**Crystals of space group P6/mmm that contain oxygen: densities**

This entry holds the densities of 14 crystals of space group P6/mmm that contain oxygen, as calculated with PBE in VASP. The mean atomic mass column comes from the formulas, not from the calculations.

```
crystal  mean atomic mass (u)  density (g/cm³)
AlO2                       20             3.57
Pb2O                      143            10.05
Si2As2O                    44             4.33
Ta2Si2O                    87             7.78
InSbO2                     67             5.42
Mg7O                       23             1.85
ZrPbO4                     60             8.28
SrZrO2                     53             3.95
NdGaO2                     61             5.67
Zn2CdO3                    49             6.63
BiO4                       55             6.26
Mg2CdO3                    35             4.89
Cd3TeO2                    83             7.46
Al4O                       25             2.18
```

Pb2O has the highest density here, at 10.05 g/cm³, and Mg7O the lowest, at 1.85 g/cm³. On the whole, the density rises with the mean atomic mass: where the mean atomic mass is higher, the density is mostly higher too. Compare InSbO2 and Zn2CdO3: mean atomic mass 67 u and 49 u, density 5.42 g/cm³ and 6.63 g/cm³. Here the crystal with the higher mean atomic mass has the lower density, against the trend. The lower density of InSbO2 compared with Zn2CdO3 is explained by volume alone. Each atom of InSbO2 occupies 20.56 Å³ on average, against 12.16 Å³ in Zn2CdO3, and this outweighs its heavier atoms, because density is mean atomic mass over volume per atom.